# Computed values of band gaps across crystals that contain gallium

The table below lists the band gaps of 9 crystals that contain gallium, calculated with PBE in SIESTA. Prior to these calculations, all structures were relaxed with LDA. The mean atomic mass listed in the table is not a result of the calculations but follows directly from the chemical formula.

| crystal | structure | mean atomic mass (u) | band gap (eV) |
|---|---|---|---|
| La2GaBO6 | Fm-3m | 45.4 | 3.21 |
| Ga2AsP | F-43m | 61.3 | 1.25 |
| Ga2In2Bi3F3 | R3 | 105.3 | 0.00 |
| Ga2CdAs2 | Cmmm | 80.3 | 0.00 |
| LaGa3Pd | I-4m2 | 90.9 | 0.00 |
| Ga2O3 | C2/m | 37.5 | 2.45 |
| MgGa2As2 | Cmmm | 62.7 | 0.00 |
| GaAlN2 | Cm | 31.2 | 3.20 |
| Ga5As4P | I-4 | 67.9 | 1.16 |

In general, the band gap is smaller where the mean atomic mass is higher, with some exceptions. One departure from the trend concerns La2GaBO6 and Ga2O3. With a mean atomic mass of 45.4 u, La2GaBO6 lies above Ga2O3 at 37.5 u, but its band gap, 3.21 eV, is larger than that of Ga2O3, 2.45 eV.